Computed values for point defects in crystals that contain phosphorus: defect formation energy and maximum shift of a host atom

This table lists the defect formation energy and maximum shift of a host atom of 11 point defects in crystals that contain phosphorus. All values were calculated with SevenNet-l3i5+D3(BJ) in SevenNet 0.13.0.

| crystal | crystal structure | defect | defect formation energy (eV) | max. shift of a host atom (Å) |
|---|---|---|---|---|
| NaPdPSe4 | I4/mcm | P-on-Pd antisite, cell of 28 atoms | 1.08 | 0.1 |
| CsPH2O4 | P2_1/m | Cs vacancy, cell of 31 atoms | 5.05 | 0.2 |
| InP | wurtzite | In interstitial, cell of 37 atoms | 1.81 | 0.2 |
| MgTi2P2O10 | P2_1/c | Ti interstitial, cell of 31 atoms | -0.43 | 0.2 |
| LiPF6 | R-3 | Li interstitial, +3% biaxial strain in the (0001) plane, cell of 33 atoms | -2.47 | 0.3 |
| Al3As2P | Imm2 | Al vacancy (next to 3 As and 1 P), cell of 53 atoms | 2.41 | 0.3 |
| AlP | wurtzite | F interstitial, cell of 37 atoms | -2.85 | 0.3 |
| In3As2P | P3m1 | In vacancy (next to 1 As and 3 P), cell of 23 atoms | 2.49 | 0.4 |
| Al4GaAs2P3 | R3m | As vacancy (next to 1 Al and 3 Ga), cell of 29 atoms | 2.76 | 0.5 |
| AlIn3P4 | P-43m | P interstitial, cell of 33 atoms | 1.90 | 1.0 |
| AlGa3As2P2 | P3m1 | Al interstitial, cell of 33 atoms | 1.51 | 2.5 |

For the Al interstitial in AlGa3As2P2 the maximum shift of a host atom is 2.5 Å. No crystal in the table goes above that. For the P-on-Pd antisite in NaPdPSe4 it is 0.1 Å, and none goes below. Now compare maximum shift of a host atom and defect formation energy. In this table there is no clear relation between them. Look at the 5 crystals that contain aluminium. On average their maximum shift of a host atom is 0.9 Å. For all the others it is 0.2 Å.

The defect energies refer to exchange of atoms with the pure elements. The defects themselves are neutral.